For 8 films that contain copper, the density of states near the Fermi level and work function were calculated with PBEsol using SIESTA, and the results are collected below. Before the property calculations, each structure was relaxed with PBE.

| crystal | crystal structure | film | DOS within 0.2 eV of the Fermi level (states/eV per atom) | work function (eV) |
|---|---|---|---|---|
| CoNiCu(110) | I4mm | 8.8 Å | 1.07 | 4.592 |
| AlCoCu(110) | half-Heusler | 3.9 Å | 1.03 | 4.140 |
| SrCu2O3(100) | Pmmn | 6.0 Å | 0.69 | 3.924 |
| MnCu5(001) | P2/m | 6.3 Å | 0.46 | 4.744 |
| Al2Cu3(001) | C2/m | 4.3 Å | 0.44 | 4.225 |
| Al2Cu(10-10) | CdI2 type | 12.5 Å | 0.34 | 4.041 |
| Zn2Cu5(11-20) | R-3m | 3.9 Å | 0.33 | 3.791 |
| Sr2CuO3(100) | Immm | 5.3 Å | 0.29 | 2.251 |

The work function is usually larger where the density of states near the Fermi level is higher. The trend does not hold for AlCoCu(110) and MnCu5(001), among others: AlCoCu(110) has the higher density of states near the Fermi level of the two (1.03 states/eV per atom against 0.46 states/eV per atom) but a smaller work function (4.140 eV against 4.744 eV).